Bulk moduli across crystals of three elements

For 16 crystals of three elements, the table gives the bulk moduli as LDA calculations in Quantum ESPRESSO yield them. Unlike the other columns, the mean atomic mass needs no calculation, since the formula fixes it.

```
crystal                    bulk modulus (GPa)  mean atomic mass (u)
Ba2TeSe (P4/mmm)                        39.12                   120
Nb6IrSn (Pm-3)                         214.13                   109
Sn3TeSe2 (P-3m1)                        56.75                   107
Ti3RuOs2 (P-3m1)                       270.57                   104
La4AsP3 (Pm-3m)                         80.28                    90
In2AsP (P-4m2)                          64.82                    84
AlInAs2 (P-4m2)                         68.06                    73
BaTiS3 (R3m)                            79.76                    56
TiAlCu2 (Heusler)                      163.93                    50
GaInO3 (R3c)                           191.99                    47
LiPbH3 (cubic perovskite)               51.50                    43
ScGaN2 (P4/mmm)                        220.08                    36
NaMoO3 (cubic perovskite)              223.31                    33
BaLiH3 (cubic perovskite)               45.46                    29
Li4H3I (Pm-3m)                          28.46                    20
LiSrH3 (cubic perovskite)               50.88                    20
```

The bulk modulus and the mean atomic mass show no clear relation in this table. Of all entries, Ti3RuOs2 shows the highest bulk modulus (270.57 GPa), while Li4H3I shows the lowest (28.46 GPa). A mean bulk modulus of 44.08 GPa characterizes the 4 crystals that contain hydrogen, while the remaining crystals average 139.40 GPa.